Calculated values of minimum optical phonon frequency and Debye temperature are given below for 10 crystals that contain antimony. All calculations used MACE-MPA-0 and were run in MACE 0.3.16.

\begin{tabular}{lrrr}
\hline
crystal & structure & min. optical phonon at Γ (cm⁻¹) & elastic Debye temperature (K) \\
\hline
Li4VSbO6 & C2 & 128 & 524 \\
Y2TaSbO8 & Cm & 84 & 466 \\
Al4SbAsP2 & Cm & 75 & 376 \\
GaBSbP & P3m1 & 83 & 358 \\
Ru3Sb & Pmmn & 35 & 328 \\
Al3InSbAs3 & R3m & 24 & 269 \\
LiSbO2 & R-3m & -197 & 266 \\
In4B2Sb3As3 & C2 & 42 & 206 \\
Al2Ga3InSb6 & Cm & 38 & 174 \\
InAgSb2 & P-6m2 & 32 & 123 \\
\hline
\end{tabular}

A higher minimum optical phonon frequency tends to go with a higher Debye temperature, although not in every case. Al2Ga3InSb6 and Al3InSbAs3 are an exception: the minimum optical phonon frequency of Al2Ga3InSb6 is higher (38 cm⁻¹ against 24 cm⁻¹), but its Debye temperature of 174 K is lower than that of Al3InSbAs3 (269 K). For Debye temperature, the extremes are Li4VSbO6 at 524 K and InAgSb2 at 123 K, the former being the highest and the latter the lowest in the table.

The phonon table reports imaginary frequencies as negative numbers. A structure showing such a value is not stable in the form considered.